Table of distance to the site's neighbours, maximum gap near the Fermi level and change in volume per atom for point defects in crystals that contain aluminium

This table gathers calculated distance to the site's neighbours, maximum gap near the Fermi level and change in volume per atom for 15 point defects in crystals that contain aluminium. The calculations were done in VASP with PBE.

```
crystal     crystal structure                                                               defect  mean distance to neighbours (Å)  max. gap near the Fermi level (eV)  change in volume (%)
LaAlO3                 I4/mcm                                           Sn-doped, cell of 40 atoms                             2.03                                 3.5                 3.197
AlGa3AsP3                Amm2                                           Pb-doped, cell of 32 atoms                             2.70                                 0.7                 3.023
Al2Ga2AsP3               Amm2                                                               25% Cd                             2.52                                 1.0                 2.690
Al3GaS6                    R3                                                              16.7% P                             2.54                                 1.0                 2.496
AlGa3As2P2               Pmm2                                                             16.7% Cd                             2.59                                 0.8                 2.462
Al2GaN3                P6_3mc                                                              16.7% C                             2.02                                 1.4                 1.951
Ti2AlPt2P                 R3m                                           Au-doped, cell of 24 atoms                             2.65                                 0.7                 1.238
Al2Os                  I4/mmm  Hg-doped, −1.6% biaxial strain in the (001) plane, cell of 48 atoms                             2.86                                 0.2                 0.941
Al2Ga2GeO8               C2/m                                            N-doped, cell of 26 atoms                             1.85                                 1.6                 0.937
AlP                  wurtzite                                           Ge-doped, cell of 36 atoms                             2.46                                 1.6                 0.918
LaYAl2O6                  R32                                           Bi-doped, cell of 40 atoms                             2.38                                 3.9                 0.764
GaAlSb2                   R3m                                                             14.3% Zn                             2.66                                 0.3                -0.578
Al2GaInN4                 R3m                                           Sc-doped, cell of 32 atoms                             2.06                                 1.6                -0.851
Al3As2N                 I-4m2                                            O-doped, cell of 30 atoms                             2.21                                 0.5                -3.632
AlGa2AsP2                Imm2                                            N-doped, cell of 30 atoms                             2.04                                 1.0                -3.937
```

Of the crystals in the table, Sn-doped LaAlO3 has the largest change in volume per atom, at 3.197 %, and N-doped AlGa2AsP2 has the smallest change in volume per atom, at -3.937 %. The change in volume per atom does not follow the distance to the site's neighbours in any obvious direction for this set.

The 3 crystals that contain nitrogen have a mean change in volume per atom of -0.844 %, the others one of 1.179 %. Compare Sc-doped Al2GaInN4 and N-doped AlGa2AsP2. Their distances to the site's neighbours are close, at 2.06 Å and 2.04 Å, while the change in volume per atom is -0.851 % for Sc-doped Al2GaInN4 and -3.937 % for N-doped AlGa2AsP2.